Table of Fermi velocities for crystals that contain selenium

This table holds calculated Fermi velocities for 10 crystals that contain selenium. I ran the calculations in FLEUR MaX-R8.1 at the PBEsol level. All calculations start from structures that I relaxed earlier with PBE. The column with the mean atomic mass is taken from the formula, not from the calculations.

| crystal | mean atomic mass (u) | mean Fermi velocity (×10⁵ m/s) |
|---|---|---|
| Mn2TeSe (P3m1) | 79.11 | 1.49 |
| FeCuSe2 (P3m1) | 69.33 | 1.95 |
| V2SeS (P-6m2) | 53.23 | 1.98 |
| Ti2SeS (Imm2) | 51.69 | 2.17 |
| Cd2TeSe (R-3m) | 107.85 | 4.57 |
| Zn2TeSe (R-3m) | 84.33 | 5.91 |
| Hg2TeSe (R-3m) | 151.94 | 6.26 |
| ScSe (rock salt) | 61.96 | 6.32 |
| Zr2SeN (P4/mmm) | 68.86 | 7.11 |
| GaTlSeS (P4/mmm) | 96.28 | 8.53 |

No crystal here has a Fermi velocity above that of GaTlSeS (8.53 ×10⁵ m/s) or below that of Mn2TeSe (1.49 ×10⁵ m/s). There is no clear tendency linking the mean atomic mass with the Fermi velocity among these crystals. In mean atomic mass, FeCuSe2 and Zr2SeN are almost equal, at 69.33 u and 68.86 u. In Fermi velocity they are not, at 1.95 ×10⁵ m/s and 7.11 ×10⁵ m/s.